Using GPAW at the PBEsol level, we obtain the work function and surface energy for 9 films with (0001) faces that contain germanium. The table below summarizes them.

| crystal | crystal structure | film | work function (eV) | surface energy (J/m²) |
|---|---|---|---|---|
| Mn3Ge(0001) | P6_3/mmc | 4.1 Å | 4.809 | 2.027 |
| TaSiGe(0001) | P3_212 | 6.7 Å | 4.320 | 2.294 |
| WSiGe(0001) | P3_212 | 6.7 Å | 4.428 | 1.898 |
| Fe3Ge(0001) | P6_3/mmc | 6.2 Å | 4.803 | 1.899 |
| VGe2(0001) | P6_222 | 6.6 Å | 4.350 | 1.785 |
| TaGe2(0001) | P6_222 | 11.2 Å | 4.385 | 2.035 |
| LiFe6Ge4(0001) | R-3m | 12.7 Å | 4.889 | 1.717 |
| NbGe2(0001) | P6_222 | 11.3 Å | 4.259 | 2.044 |
| Ge(0001) | hcp | 5.0 Å | 4.102 | 0.357 |

Among these crystals, TaSiGe(0001) has the highest surface energy, 2.294 J/m², and Ge(0001) the lowest, 0.357 J/m². We find no clear connection between the work function and the surface energy of these crystals.